Band gap and lattice parameter c of crystals of space group P2_1/c, computed values

Listed here are 9 crystals of space group P2_1/c together with their band gap and lattice parameter c, which were computed with vdW-DF-cx using SIESTA. The mean atomic mass is fixed by the formula of each crystal and is therefore not a calculated quantity.

| crystal | mean atomic mass (u) | band gap (eV) | c (Å) |
|---|---|---|---|
| ZrO2 | 41.1 | 3.59 | 5.266 |
| ZrGeO4 | 38.0 | 2.70 | 5.071 |
| SiGeO4 | 27.5 | 2.43 | 5.152 |
| ZnGeN2 | 41.5 | 1.55 | 5.536 |
| TiSiO4 | 23.3 | 1.47 | 5.183 |
| CoAgSb4 | 109.0 | 0.00 | 6.396 |
| CoAgBi4 | 167.1 | 0.00 | 6.582 |
| CoAgAs4 | 77.7 | 0.00 | 5.969 |
| CoAgP4 | 48.4 | 0.00 | 5.635 |

Averaged over the 4 entries that contain cobalt, the band gap is 0.00 eV, compared with 2.35 eV for the rest. There is a general tendency for the lattice parameter c to be smaller in crystals whose band gap is larger. The tendency does not hold for every pair. ZrO2 has the larger band gap (3.59 eV against 2.43 eV for SiGeO4), yet its lattice parameter c of 5.266 Å is larger than that of SiGeO4, at 5.152 Å.